## Band gap and effective electron mass of crystals that contain oxygen

Band gap and effective electron mass of 12 crystals that contain oxygen, from PBE calculations in SIESTA. Unlike the other columns, mean atomic mass follows directly from the formula. Measured band gaps are usually larger than those calculated with PBE.

| crystal | structure | band gap (eV) | electron mass (mₑ) | mean atomic mass (u) |
|---|---|---|---|---|
| Li3PO4 | I4/mmm | 2.13 | 1.1 | 14.47 |
| Li4SnO4 | I4/m | 1.36 | 0.5 | 23.39 |
| Na3NbO8 | I-42m | 2.69 | 1.8 | 24.16 |
| LuAl3O6 | R-3 | 4.44 | 0.4 | 35.19 |
| SiGe2PbO8 | P3 | 1.61 | 0.8 | 42.38 |
| Zr2HfSiO8 | I-4 | 3.99 | 2.8 | 43.08 |
| LuScAlInO6 | R3 | 3.47 | 0.4 | 45.77 |
| Cs3NbO8 | I-42m | 2.74 | 1.9 | 51.64 |
| W2TeO9 | Cmmm | 0.52 | 0.2 | 53.27 |
| BaCaHf2O6 | P4/mmm | 3.55 | 0.5 | 63.04 |
| BaZrSnPbO6 | Pmm2 | 2.55 | 0.4 | 65.05 |
| BaSrHf2O6 | Amm2 | 2.84 | 0.6 | 67.79 |

Band gap is largest for LuAl3O6 (4.44 eV) and smallest for W2TeO9 (0.52 eV). Between mean atomic mass and band gap there is no clear trend in these data. 3 crystals contain hafnium. Their mean band gap is 3.46 eV, that of the others 2.39 eV. Despite close mean atomic mass values of 42.38 u and 43.08 u, SiGe2PbO8 and Zr2HfSiO8 differ clearly in band gap: 1.61 eV and 3.99 eV.